A look at net spin moment per atom, mean nearest-neighbour distance and density in crystals that contain iron

Here are 14 crystals that contain iron, with their net spin moment per atom, mean nearest-neighbour distance and density as calculated with PBEsol using the unnamed code. The column for mean atomic mass is the exception here: it is read off the formula, not computed.

```
crystal             structure  mean atomic mass (u)  net moment per atom (μB)  mean nearest-neighbour distance (Å)  density (g/cm³)
MnFePt6                 Fm-3m                160.16                      1.08                                2.734           18.412
RbFe2Bi2               I4/mmm                123.02                      0.89                                2.799            8.384
MnFe2Ni5Ir4              Pmmm                102.41                      0.94                                2.533           14.205
FePd                   P4/mmm                 81.13                      1.61                                2.645           10.223
Fe9CoPt2                 P2/m                 79.31                      2.22                                2.463           10.917
TiFeCu2Se4              I-42m                 68.34                      0.00                                2.384            5.402
Fe2CoNi5                 Pmmm                 58.01                      1.29                                2.449            9.092
MnFe3Co10                P3m1                 57.99                      1.38                                2.425            9.247
FeCo2                   P-6m2                 57.90                      1.46                                2.439            9.291
FeCu2SnS4                Fmm2                 53.74                      0.00                                2.276            4.700
Fe3P                      I-4                 49.63                      1.30                                2.230            7.723
BaFeO3       cubic perovskite                 48.23                      0.70                                2.104            6.825
RbFeCl4                P4/mmm                 47.19                      0.00                                2.549            2.759
ZrFeN2Cl                 F222                 42.11                      0.00                                2.007            4.760
```

As a rule, net spin moment per atom and density rise together in this table. The tendency has exceptions, among them MnFe3Co10 and MnFe2Ni5Ir4. Although the net spin moment per atom of MnFe3Co10 is larger, at 1.38 μB against 0.94 μB, its density is lower: 9.247 g/cm³ against 14.205 g/cm³.